Density and elastic constant C44 of crystals of space group R3 that contain oxygen

The table below lists the density and elastic constant C44 of 10 crystals of space group R3 that contain oxygen, calculated with MACE-MPA-0 in MACE 0.3.16. The column for the mean atomic mass is taken from the formula rather than from the calculations.

| crystal | density (g/cm³) | C44 (GPa) | mean atomic mass (u) |
|---|---|---|---|
| MgZnSi2O6 | 4.4 | 55.9 | 24.18 |
| ZrZn2SiO6 | 5.5 | 89.7 | 34.61 |
| LaScAlGaO6 | 5.6 | 73.9 | 37.66 |
| TiNi2SnO6 | 5.7 | 79.2 | 38.00 |
| FeCuSn2O6 | 6.3 | 6.9 | 45.28 |
| LuAl2GaO6 | 6.5 | 87.5 | 39.47 |
| La5LuO9 | 7.0 | 38.0 | 67.57 |
| ZnSnBi2O6 | 8.3 | 18.8 | 69.80 |
| ZnSiBi2O6 | 8.4 | 24.0 | 60.74 |
| ZnGeBi2O6 | 8.4 | 19.3 | 65.20 |

The highest elastic constant C44 belongs to ZrZn2SiO6, and the lowest to FeCuSn2O6. A higher elastic constant C44 tends to come with a lower mean atomic mass in this table.

LuAl2GaO6 does not fit this tendency. Its elastic constant C44 is higher than that of MgZnSi2O6 (87.5 GPa against 55.9 GPa), yet its mean atomic mass is higher (39.47 u against 24.18 u). The same break in the trend shows up for La5LuO9 and FeCuSn2O6. Although La5LuO9 has the higher elastic constant C44 of the two (38.0 GPa versus 6.9 GPa), its mean atomic mass (67.57 u) is higher than that of FeCuSn2O6 (45.28 u). In the series ZnSiBi2O6 24.0 GPa, ZnGeBi2O6 19.3 GPa, ZnSnBi2O6 18.8 GPa, only one element changes, moving down its group, and the elastic constant C44 goes down at every step.

Calculations of this type leave open whether every one of these crystals can be made, and some have only ever existed on paper.